**Crystals that contain mercury, computed volume per atom, density and band gap**

Calculations with r2SCAN50 in VASP were carried out for 8 crystals that contain mercury. The table gives the resulting volume per atom, density and band gap. The column for mean atomic mass requires no calculation of the kind described above. It is determined by the formula.

| crystal | structure | volume per atom (Å³) | density (g/cm³) | mean atomic mass (u) | band gap (eV) |
|---|---|---|---|---|---|
| MgHg3Te4 | P-43m | 33.71 | 7.0 | 142.06 | 2.839 |
| GaHgSbSe | R3m | 27.90 | 7.0 | 117.76 | 2.436 |
| GaHgSbS | R3m | 26.49 | 6.6 | 106.03 | 2.417 |
| HgTe | zinc blende | 33.78 | 8.1 | 164.09 | 2.183 |
| ZnHg3Te4 | P-43m | 32.48 | 7.5 | 147.19 | 2.587 |
| GaHgSbTe | R3m | 30.51 | 7.1 | 129.92 | 2.533 |
| Hg3PbTe4 | P-43m | 37.20 | 7.4 | 164.92 | 2.102 |
| MgHgSn2As4 | I-4 | 26.79 | 5.9 | 95.25 | 2.637 |

Of the crystals in the table, HgTe has the highest density (8.1 g/cm³) and MgHgSn2As4 the lowest (5.9 g/cm³). There is a general tendency for the density to be higher in crystals whose mean atomic mass is higher. MgHg3Te4 and GaHgSbTe run against this tendency. MgHg3Te4 has the higher mean atomic mass of the two (142.06 u against 129.92 u), yet its density is lower (7.0 g/cm³ against 7.1 g/cm³). The mean density is 7.4 g/cm³ among the 5 crystals that contain tellurium and 6.5 g/cm³ among those that do not.